The table lists the outward shift of the neighbours, maximum shift of a host atom and defect formation energy of 10 point defects in crystals that contain niobium, calculated with PBEsol in GPAW 26.7.0.

| crystal | crystal structure | defect | mean outward shift of neighbours (Å) | max. shift of a host atom (Å) | defect formation energy (eV) |
|---|---|---|---|---|---|
| NbFeSb | half-Heusler | Sb-on-Fe antisite, cell of 24 atoms | 0.19 | 0.231 | 7.98 |
| TaNbP2 | Cm | Ta vacancy (site 3 of 3), cell of 35 atoms | -0.06 | 0.093 | 4.62 |
| Nb3Ga2 | P4/mbm | Ga vacancy, cell of 29 atoms | -0.06 | 0.131 | 3.52 |
| Nb2W3 | I4/mmm | W-on-Nb antisite, cell of 25 atoms | -0.02 | 0.016 | -0.18 |
| Ta2Nb4AsP5 | Cm | As-on-P antisite (site 2 of 5), cell of 36 atoms | 0.04 | 0.048 | 0.85 |
| TaNbO5 | Pmc2_1 | Ta vacancy, cell of 27 atoms | 0.10 | 0.550 | 18.56 |
| YNbBe2Si2 | P-3m1 | Be-on-Si antisite, +2% biaxial strain in the (0001) plane, cell of 24 atoms | -0.05 | 0.067 | 1.30 |
| TaNb3P4 | Cm | P vacancy (site 1 of 4), cell of 23 atoms | 0.01 | 0.043 | 4.56 |
| Ti2TaNbAl12 | Pmmm | Al vacancy (site 1 of 6), cell of 31 atoms | -0.03 | 0.067 | 2.49 |
| TaNb2N3 | R32 | Ta-on-Nb antisite, −1% biaxial strain in the (0001) plane, cell of 24 atoms | -0.01 | 0.008 | 0.06 |

- The Ta vacancy in TaNbO5 shows the largest maximum shift of a host atom, 0.550 Å, while the Ta-on-Nb antisite in TaNb2N3 shows the smallest maximum shift of a host atom, 0.008 Å.
- Where the defect formation energy is higher, the maximum shift of a host atom is usually larger as well.
- The P vacancy in TaNb3P4 and the Be-on-Si antisite in YNbBe2Si2 run against this tendency: the P vacancy in TaNb3P4 has the higher defect formation energy (4.56 eV against 1.30 eV), yet its maximum shift of a host atom is smaller (0.043 Å against 0.067 Å).

The defects considered are neutral. Their energies are given relative to the pure elements as the source and sink of atoms.